Here you find 11 crystals of space group P31m. For each of them, the volume per atom and shear modulus were calculated with MACE-MPA-0 in MACE, and the table shows the results.

```
crystal       volume per atom (Å³)  shear modulus (GPa)
Al2GaB3P3N3                 11.928                   68
YSc3Ga3In2P9                19.148                   36
Al3B3SbP2N3                 12.745                   55
Zn6Te5S                     28.058                   21
Zn6Te5Se                    28.753                   21
Zn6Te5O                     25.669                   21
Si5SnC6                     11.424                  135
Al6As3PN2                   17.580                   35
TiOsSb                      18.237                   38
SiSn5C6                     15.306                   60
Ga3B2SbAs3N3                15.384                   31
```

Among the crystals in the table, 3 contain tellurium. Their mean shear modulus is 21 GPa, compared with 57 GPa for all others. As a tendency, a crystal with a higher shear modulus has a smaller volume per atom. Not every pair fits. Take YSc3Ga3In2P9 (shear modulus 36 GPa, volume per atom 19.148 Å³) and Ga3B2SbAs3N3 (shear modulus 31 GPa, volume per atom 15.384 Å³): YSc3Ga3In2P9 has the higher shear modulus, yet its volume per atom is larger. Whether all of these crystals can be made is not something these calculations can show. Some exist only as computed structures.